Below you'll find volume per atom and density of 15 crystals of two elements, as calculated with BLYP in GPAW. The column for mean atomic mass doesn't depend on the calculations at all, only on the formula.

| crystal | volume per atom (Å³) | density (g/cm³) | mean atomic mass (u) |
|---|---|---|---|
| NiO (rock salt) | 9.5 | 6.54 | 37.3 |
| NbB2 (P6/mmm) | 9.5 | 6.65 | 38.2 |
| MgO (rock salt) | 9.7 | 3.44 | 20.2 |
| CoO (WC type) | 9.9 | 6.27 | 37.5 |
| GaN (rock salt) | 10.2 | 6.84 | 41.9 |
| ZrO2 (fluorite) | 11.3 | 6.02 | 41.1 |
| CuO (P4/mmm) | 12.3 | 5.35 | 39.8 |
| TiPd (P4/mmm) | 16.3 | 7.86 | 77.1 |
| InPd (CsCl type) | 19.5 | 9.44 | 110.6 |
| NbW (rock salt) | 19.9 | 11.52 | 138.4 |
| ScGe (Cmcm) | 20.1 | 4.85 | 58.8 |
| GaAs (Pmm2) | 22.3 | 5.38 | 72.3 |
| GaAs (wurtzite) | 25.4 | 4.73 | 72.3 |
| PbTe (CsCl type) | 34.9 | 7.97 | 167.4 |
| KI (rock salt) | 49.1 | 2.81 | 83.0 |

- In general, a larger volume per atom comes with a higher mean atomic mass in this table.
- Not every crystal follows the trend. For GaAs (wurtzite) the volume per atom is 25.4 Å³, larger than the 19.5 Å³ of InPd, and still its mean atomic mass (72.3 u) is lower than that of InPd (110.6 u).
- If you take the 5 crystals that contain oxygen, their volume per atom averages 10.5 Å³, while the rest come to 22.7 Å³.